Crystals of two elements and their effective hole mass and band gap

We have now calculated the effective hole mass and band gap for 17 crystals of two elements, using PBE+D3(BJ) in VASP, and the results are collected in the table.

```
crystal             hole mass (mₑ)  band gap (eV)
WSe3 (P4/ncc)                0.629           0.31
PtO2 (CdI2 type)             2.749           1.31
MgF2 (rutile)                3.008           7.00
MoS2 (P6_3/mmc)              0.707           0.78
CdCl2 (Ibam)                 1.172           3.07
MgO (rock salt)              0.859           4.80
InS (P6_3mc)                 0.257           0.78
BAs (zinc blende)            0.234           1.17
SnO (Cmc2_1)                 0.910           1.17
Se8S (P1)                    0.260           0.57
PI3 (R-3)                    1.490           1.94
CdSe5 (Pmn2_1)               0.769           0.43
HfS2 (CdI2 type)             0.664           0.86
BrF3 (Cmc2_1)                2.099           2.06
BaO (P4/nmm)                 1.615           3.52
GaS (P6_3mc)                 0.393           1.54
SeCl4 (P2_12_12_1)           3.015           2.31
```

As a rough rule here, the larger the effective hole mass, the larger the band gap. A case that breaks the pattern is PtO2 next to MgO. Its effective hole mass is larger, 2.749 mₑ compared with 0.859 mₑ, and still its band gap is smaller, 1.31 eV compared with 4.80 eV. The effective hole mass barely separates MgF2 from SeCl4, at 3.008 mₑ and 3.015 mₑ, while the band gap does, at 7.00 eV and 2.31 eV. At the top end of the effective hole mass column is SeCl4 (3.015 mₑ), and at the bottom end is BAs (0.234 mₑ). The 5 crystals that contain sulfur have a mean effective hole mass of 0.456 mₑ, compared with 1.546 mₑ for the rest.

The PBE+D3(BJ) band gaps should be read as on the small side, since they are usually below measured ones.